We calculated the volume per atom and Young's modulus of 12 crystals of three elements using PET-OMat-S+D3(BJ) as implemented in UPET, and the results are collected in the following table. The mean atomic mass requires no calculation, as it is fixed by the chemical formula.

```
crystal          volume per atom (Å³)  Young's modulus (GPa)  mean atomic mass (u)
TaNbP2 (Imm2)                   15.54                    301                 83.95
ZnGeN2 (R3m)                    11.65                    202                 41.51
Ta3VO10 (P1)                    11.67                    180                 53.84
GaIn2N3 (I-4m2)                 14.24                    167                 56.90
CrAsO4 (Cmcm)                   11.46                    161                 31.82
PtSnS4 (P2/m)                   19.83                     77                 73.67
In2AsP (P3m1)                   27.04                     71                 83.88
Ga4BiSb3 (Cc)                   29.64                     65                106.64
KCdP (P4/nmm)                   24.94                     48                 60.83
Sn4Se7S (Cm)                    25.40                     46                 88.31
InBi3S6 (R-3m)                  24.63                     39                 93.41
NbBr2Cl2 (Cm)                   27.21                     20                 64.72
```

The Young's modulus tends to decrease as the volume per atom increases, so that crystals whose volume per atom is larger mostly show a lower Young's modulus. Not all pairs follow the trend. For TaNbP2, the volume per atom is larger than for CrAsO4 (15.54 Å³ against 11.46 Å³), while the Young's modulus of TaNbP2 (301 GPa) is higher than that of CrAsO4 (161 GPa). The Young's modulus ranges from 20 GPa for NbBr2Cl2 to 301 GPa for TaNbP2.